**Density and mean nearest-neighbour distance for crystals of three elements, as calculated**

For 10 crystals of three elements, the table gives the density and mean nearest-neighbour distance. These are calculated values, obtained with CHGNet 0.3.0+D3(BJ) in the chgnet package. We include the mean atomic mass for reference. It comes from the chemical formula, not from the calculations.

| crystal | structure | mean atomic mass (u) | density (g/cm³) | mean nearest-neighbour distance (Å) |
|---|---|---|---|---|
| CaSiO3 | cubic perovskite | 23.23 | 4.222 | 1.94 |
| Si3GeO8 | Pmmm | 23.74 | 4.754 | 1.79 |
| ScAlN2 | R-3m | 24.99 | 4.320 | 2.10 |
| AlCuS2 | I-42d | 38.66 | 3.578 | 2.27 |
| GaInP2 | R3m | 61.62 | 4.573 | 2.42 |
| Ba3In2O6 | I4/mmm | 67.06 | 6.305 | 2.27 |
| MoSeS | P-6m2 | 68.99 | 6.193 | 2.47 |
| MoSeS | Pnma | 68.99 | 6.189 | 2.45 |
| BiClO | P4/nmm | 86.81 | 7.825 | 2.58 |
| AgBiS2 | R-3m | 95.24 | 7.415 | 2.76 |

The mean nearest-neighbour distance is largest for AgBiS2, at 2.76 Å, and smallest for Si3GeO8, at 1.79 Å. As a rule of thumb, a larger mean nearest-neighbour distance goes with a higher mean atomic mass in this table, with some exceptions. CaSiO3 and Si3GeO8 go against the tendency. Although the mean nearest-neighbour distance of CaSiO3 is larger (1.94 Å versus 1.79 Å), its mean atomic mass is lower than that of Si3GeO8 (23.23 u versus 23.74 u).